## Calculated minimum direct gap, volume per atom and density of crystals that contain aluminium

I have now computed minimum direct gap, volume per atom and density for 13 crystals that contain aluminium with r2SCAN+rVV10, running VASP, and the results are collected in the following table.

<table>
<tr><th>crystal</th><th>minimum direct gap (eV)</th><th>volume per atom (Å³)</th><th>density (g/cm³)</th></tr>
<tr><td>AlIn2Sb3 (P3m1)</td><td>0.603</td><td>32.854</td><td>5.239</td></tr>
<tr><td>AlIn2As3 (P3m1)</td><td>0.716</td><td>26.269</td><td>5.072</td></tr>
<tr><td>Al2Ga2B3As7 (I-4m2)</td><td>0.888</td><td>18.578</td><td>4.790</td></tr>
<tr><td>AlBP2 (P-6m2)</td><td>1.222</td><td>21.363</td><td>1.938</td></tr>
<tr><td>AlInAs2 (P-4m2)</td><td>1.226</td><td>25.268</td><td>4.791</td></tr>
<tr><td>YScAlN3 (Imm2)</td><td>1.520</td><td>11.563</td><td>4.856</td></tr>
<tr><td>AlIn2P3 (P3m1)</td><td>1.712</td><td>23.679</td><td>4.085</td></tr>
<tr><td>AlB2PN2 (Cm)</td><td>1.938</td><td>13.332</td><td>2.233</td></tr>
<tr><td>AlN (P-6m2)</td><td>2.419</td><td>11.814</td><td>2.881</td></tr>
<tr><td>LuAlGaN3 (Imm2)</td><td>2.430</td><td>10.374</td><td>8.369</td></tr>
<tr><td>AlP (wurtzite)</td><td>2.923</td><td>20.393</td><td>2.360</td></tr>
<tr><td>LaAlO3 (Imma)</td><td>4.268</td><td>10.799</td><td>6.578</td></tr>
<tr><td>AlClO (Pmmn)</td><td>6.944</td><td>14.632</td><td>2.967</td></tr>
</table>

As far as I can see, the volume per atom tends to run against the minimum direct gap: where the minimum direct gap is larger, the volume per atom is usually smaller. The trend does not hold for AlP and YScAlN3. Although the minimum direct gap of AlP is larger (2.923 eV compared with 1.520 eV), its volume per atom of 20.393 Å³ is larger than the 11.563 Å³ of YScAlN3. For the 4 entries that contain indium, I get a mean minimum direct gap of 1.064 eV. The other crystals give a mean of 2.728 eV.